Electron affinity, ionisation energy and minimum direct gap of films that contain fluorine from calculation

For 7 films that contain fluorine, the electron affinity, ionisation energy and minimum direct gap given in the table were obtained from PBE calculations performed with SIESTA. The crystal structures used in these calculations had previously been relaxed at the PBEsol level.

| crystal | crystal structure | film | electron affinity (eV) | ionisation energy (eV) | minimum direct gap (eV) |
|---|---|---|---|---|---|
| Cs2NiF6(110) | Fm-3m | 9.4 Å | 5.84 | 7.21 | 1.375 |
| Si3F(111) | – | 9 Å, H-capped, F at the surface | 5.58 | 6.48 | 1.365 |
| Cs2PdF6(110) | Fm-3m | 6.3 Å | 4.69 | 7.03 | 2.343 |
| MgZnHF3(110) | Cmcm | 9.0 Å | 2.02 | 7.58 | 5.590 |
| NaMgF3(100) | Pnma | 8.2 Å | 1.90 | 7.82 | 5.923 |
| SnF2(001) | P2_12_12_1 | 8.2 Å | 1.83 | 5.59 | 4.343 |
| Li2HfF6(10-10) | P-31m | 17.2 Å | 1.02 | 8.65 | 7.639 |

- Across the table, the minimum direct gap generally runs opposite to the electron affinity: where the electron affinity is larger, the minimum direct gap is usually smaller.
- This trend does not hold for every pair, however. Of Cs2NiF6(110) and Si3F(111), Cs2NiF6(110) has the larger electron affinity (5.84 eV against 5.58 eV), yet its minimum direct gap (1.375 eV) is larger than that of Si3F(111) (1.365 eV).
- The largest minimum direct gap in the table is found for Li2HfF6(10-10), at 7.639 eV, and the smallest for Si3F(111), at 1.365 eV.